## Table of band gap, density of states near the Fermi level and mean nearest-neighbour distance for a set of crystals of space group P4/mmm that contain fluorine

The table below lists the band gap, density of states near the Fermi level and mean nearest-neighbour distance of 9 crystals of space group P4/mmm that contain fluorine, all calculated with r2SCAN in GPAW.

<table>
<tr><th>crystal</th><th>band gap (eV)</th><th>DOS within 0.2 eV of the Fermi level (states/eV per atom)</th><th>mean nearest-neighbour distance (Å)</th></tr>
<tr><td>SbO2F</td><td>0.0</td><td>0.1</td><td>1.919</td></tr>
<tr><td>RbWAs2F</td><td>0.0</td><td>0.6</td><td>2.533</td></tr>
<tr><td>CsWN2F</td><td>0.0</td><td>0.4</td><td>2.220</td></tr>
<tr><td>RbWN2F</td><td>0.0</td><td>0.3</td><td>2.180</td></tr>
<tr><td>RbWP2F</td><td>0.0</td><td>0.5</td><td>2.498</td></tr>
<tr><td>VO2F</td><td>0.0</td><td>0.2</td><td>1.833</td></tr>
<tr><td>InH2F</td><td>0.0</td><td>0.1</td><td>1.942</td></tr>
<tr><td>GaH2F</td><td>0.0</td><td>0.1</td><td>1.774</td></tr>
<tr><td>KWN2F</td><td>0.0</td><td>0.3</td><td>2.156</td></tr>
</table>

- RbWAs2F stands out with the largest mean nearest-neighbour distance in the table (2.533 Å), and GaH2F has the smallest mean nearest-neighbour distance (1.774 Å).
- Sorting the table by mean nearest-neighbour distance shows that the density of states near the Fermi level mostly increases along with it, in the sense that a larger mean nearest-neighbour distance tends to go with a higher density of states near the Fermi level.
- Compare InH2F with VO2F: the mean nearest-neighbour distance is larger for InH2F (1.942 Å against 1.833 Å), while the density of states near the Fermi level is lower (0.1 states/eV per atom against 0.2 states/eV per atom).
- Moving down a group changes the mean nearest-neighbour distance in a steady upward way here: KWN2F 2.156 Å, RbWN2F 2.180 Å, CsWN2F 2.220 Å.

Whether all of these crystals can be made is not something calculations of this kind can answer. Some exist only on paper.